Computed maximum atomic spin moment and density of states near the Fermi level of crystals that contain lithium

For 7 crystals that contain lithium we calculated the maximum atomic spin moment and density of states near the Fermi level with r2SCAN in VASP 6.6.1, and the results are gathered in the table below. Structure relaxation was done separately with PBEsol before the calculations shown here.

```
crystal        structure  max. spin moment of an atom (μB)  DOS within 0.2 eV of the Fermi level (states/eV per atom)
SrLiMnAs2          I-4m2                              3.90                                                       0.18
LiFeO2          I4_1/amd                              4.08                                                       0.19
LiFeSe2         I4_1/amd                              3.01                                                       0.39
Li4In2CoAg           R3m                              1.85                                                       0.40
Li3IrN             Pm-3m                              1.78                                                       0.41
LiRu3Si2          P6/mmm                              0.83                                                       0.70
LiTbPb      half-Heusler                              5.75                                                       2.60
```

The highest density of states near the Fermi level in the table belongs to LiTbPb (2.60 states/eV per atom), and the lowest to SrLiMnAs2 (0.18 states/eV per atom). We could not find any clear connection between the density of states near the Fermi level and the maximum atomic spin moment in these crystals.